## Selected crystals that contain oxygen and their calculated net spin moment per atom, density of states near the Fermi level and degree of spin polarisation near the Fermi level

Listed below are 12 crystals that contain oxygen together with their net spin moment per atom, density of states near the Fermi level and degree of spin polarisation near the Fermi level. These quantities were computed with r2SCAN, and the calculations were run in the unnamed plane-wave code. Structural relaxation preceded these calculations and was performed with PBEsol. The mean atomic mass given in the table is not a result of the calculations. It follows directly from the chemical formula.

```
crystal,net moment per atom (μB),DOS within 0.2 eV of the Fermi level (states/eV per atom),mean atomic mass (u),degree of spin polarisation (%)
Sr2VO4 (I4/mmm),0.1,0.28,41.5,94.7
FeCO3 (R-3c),0.8,0.81,23.2,100.0
Sr3Fe2O5 (Immm),0.7,0.25,45.5,43.9
Sr2ZrRuO6 (P4/mmm),0.2,0.17,46.4,100.0
Y2CrCoO6 (P-6m2),0.7,0.53,38.5,43.9
Ba2VMnO6 (Pmm2),0.4,0.14,47.7,88.9
Sr2AlFeO6 (P4/mmm),0.3,0.24,35.4,22.3
BaCaRu2O6 (P4/mmm),0.4,0.23,47.6,68.9
KCrSbO3 (Imm2),0.6,0.26,43.5,36.2
VCrO3 (R3c),0.2,0.35,30.2,100.0
SrCaRu2O6 (I-42m),0.4,0.27,42.6,98.5
KCrBiO3 (Imm2),0.6,0.27,58.0,25.8
```

The density of states near the Fermi level ranges from 0.14 states/eV per atom for Ba2VMnO6 to 0.81 states/eV per atom for FeCO3. A higher mean atomic mass is, for the most part, accompanied by a lower density of states near the Fermi level. A counterexample is provided by KCrBiO3 and Sr2AlFeO6. With a mean atomic mass of 58.0 u, KCrBiO3 exceeds the 35.4 u of Sr2AlFeO6 in this respect, yet its density of states near the Fermi level is higher: 0.27 states/eV per atom, as opposed to 0.24 states/eV per atom for Sr2AlFeO6.